The table below lists the effective electron mass, volume per atom and band gap of 14 crystals that contain tin. All values were calculated with r2SCAN in GPAW.

| crystal | electron mass (mₑ) | volume per atom (Å³) | band gap (eV) |
|---|---|---|---|
| SnPbO3 (P4mm) | 0.28 | 13.6 | 2.06 |
| ZrSnO3 (P4mm) | 0.33 | 14.4 | 1.60 |
| Si3Ge2Sn (Cm) | 0.24 | 23.2 | 0.30 |
| YNbNi2Sn2 (R3m) | 0.53 | 19.5 | 0.50 |
| Cs2SnCl6 (Fm-3m) | 0.61 | 31.7 | 3.20 |
| Si2Ge3Sn (Cc) | 0.27 | 23.5 | 0.65 |
| Si22SnC (Amm2) | 0.27 | 19.7 | 0.53 |
| In2CdSnAs2P2 (Fmm2) | 0.04 | 26.9 | 0.46 |
| Hf2SnPbO6 (Amm2) | 0.36 | 14.3 | 2.69 |
| Si2GeSnO8 (Imm2) | 0.33 | 9.3 | 3.51 |
| Cs2SnPbBr2Cl4 (I4/mmm) | 0.19 | 37.1 | 1.30 |
| KSnSb (P6_3mc) | 0.10 | 36.5 | 0.57 |
| Hf2SiSnO8 (I-4m2) | 0.58 | 11.9 | 4.24 |
| Si5Sn3 (Pm) | 0.20 | 25.2 | 0.45 |

In the effective electron mass column, the top value is found for Cs2SnCl6 and the bottom value for In2CdSnAs2P2, 0.61 mₑ and 0.04 mₑ respectively. The effective electron mass and the band gap move mostly in the same direction: a larger effective electron mass usually goes with a larger band gap. The tendency does not hold for YNbNi2Sn2 compared with SnPbO3. With 0.53 mₑ its effective electron mass is larger than the 0.28 mₑ of SnPbO3, while its band gap of 0.50 eV is smaller than 2.06 eV. The tendency is broken by Si3Ge2Sn and KSnSb as well. Here the larger effective electron mass belongs to Si3Ge2Sn, 0.24 mₑ as opposed to 0.10 mₑ, whereas the band gap is smaller for Si3Ge2Sn (0.30 eV) than for KSnSb (0.57 eV).